Films that contain selenium: band gap and electron affinity

This table holds calculated values of the band gap and electron affinity for 13 films that contain selenium. All calculations used r2SCAN+D3(BJ) and were run in VASP. All structures were first relaxed with PBEsol and then used as they were.

```json
[
  {"crystal": "HgSe(110)", "crystal structure": "zinc blende", "film": "8.8 Å", "band gap (eV)": 0.79, "electron affinity (eV)": 4.695},
  {"crystal": "ZnHgSe2(10-10)", "crystal structure": "P6_3mc", "film": "10.8 Å", "band gap (eV)": 0.81, "electron affinity (eV)": 4.688},
  {"crystal": "ZnHg4Se5(11-20)", "crystal structure": "R3m", "film": "8.5 Å", "band gap (eV)": 1.01, "electron affinity (eV)": 4.579},
  {"crystal": "Hg2TeSe(110)", "crystal structure": "Pmc2_1", "film": "7.7 Å", "band gap (eV)": 0.87, "electron affinity (eV)": 4.375},
  {"crystal": "Cd2HgSeS2(11-20)", "crystal structure": "P3m1", "film": "8.4 Å", "band gap (eV)": 1.58, "electron affinity (eV)": 4.369},
  {"crystal": "CdSe(11-20)", "crystal structure": "wurtzite", "film": "10.8 Å", "band gap (eV)": 1.87, "electron affinity (eV)": 4.176},
  {"crystal": "Sb4Te3Se3(010)", "crystal structure": "C2/m", "film": "8.3 Å", "band gap (eV)": 0.83, "electron affinity (eV)": 4.114},
  {"crystal": "BaSeS3(001)", "crystal structure": "P2_1/m", "film": "13.6 Å", "band gap (eV)": 1.38, "electron affinity (eV)": 3.756},
  {"crystal": "GaCuSe2(110)", "crystal structure": "I-42d", "film": "4.0 Å", "band gap (eV)": 2.12, "electron affinity (eV)": 3.607},
  {"crystal": "Zn5TeSe2S2(100)", "crystal structure": "Imm2", "film": "6.0 Å", "band gap (eV)": 1.80, "electron affinity (eV)": 3.580},
  {"crystal": "MgSe(10-10)", "crystal structure": "wurtzite", "film": "14.6 Å", "band gap (eV)": 3.23, "electron affinity (eV)": 3.289},
  {"crystal": "Mg2Si2SeO5(100)", "crystal structure": "–", "film": "12 Å, Se at the surface", "band gap (eV)": 1.24, "electron affinity (eV)": 2.920},
  {"crystal": "Na2Li2TeSe(11-20)", "crystal structure": "R3m", "film": "4.7 Å", "band gap (eV)": 2.89, "electron affinity (eV)": 1.659}
]
```

Of all entries, MgSe(10-10) has the largest band gap (3.23 eV), while HgSe(110) has the smallest (0.79 eV). As a rule, the electron affinity tends to be smaller where the band gap is larger. An example that does not fit is CdSe(11-20), whose band gap (1.87 eV) is larger than that of Mg2Si2SeO5(100) (1.24 eV), although its electron affinity (4.176 eV) is larger than that of Mg2Si2SeO5(100) (2.920 eV).